### Crystals of space group I-4 that contain oxygen: Poisson's ratio, density, elastic constant C12 and elastic constant C33

The following table contains the Poisson's ratio, density, elastic constant C12 and elastic constant C33 of 9 crystals of space group I-4 that contain oxygen. All values are calculated, using SevenNet-l3i5+D3(BJ) in SevenNet.

| crystal | Poisson's ratio | density (g/cm³) | C12 (GPa) | C33 (GPa) |
|---|---|---|---|---|
| Zn4SiSnO8 | 0.3724 | 5.038 | 98.9 | 143.6 |
| LiPbBO4 | 0.3138 | 5.800 | 49.5 | 82.3 |
| Hf2SiGeO8 | 0.3250 | 8.055 | 189.3 | 341.6 |
| Zn4SiGeO8 | 0.3566 | 4.865 | 109.6 | 166.4 |
| SiGeSn2O8 | 0.3722 | 6.292 | 185.1 | 196.6 |
| ZrHfGe2O8 | 0.3263 | 7.129 | 174.7 | 308.9 |
| HfZn4SiO8 | 0.3849 | 5.588 | 105.4 | 150.7 |
| ScBiO4 | 0.2457 | 3.105 | 1.5 | 17.2 |
| ZrHfSiGeO8 | 0.3292 | 6.766 | 185.0 | 331.9 |

The highest density in the table belongs to Hf2SiGeO8, at 8.055 g/cm³. The lowest belongs to ScBiO4, at 3.105 g/cm³. There is a general tendency for the elastic constant C33 to be higher in crystals whose density is higher. LiPbBO4 and Zn4SiGeO8 run against this tendency. LiPbBO4 has the higher density of the two (5.800 g/cm³ against 4.865 g/cm³), yet its elastic constant C33 is lower (82.3 GPa against 166.4 GPa).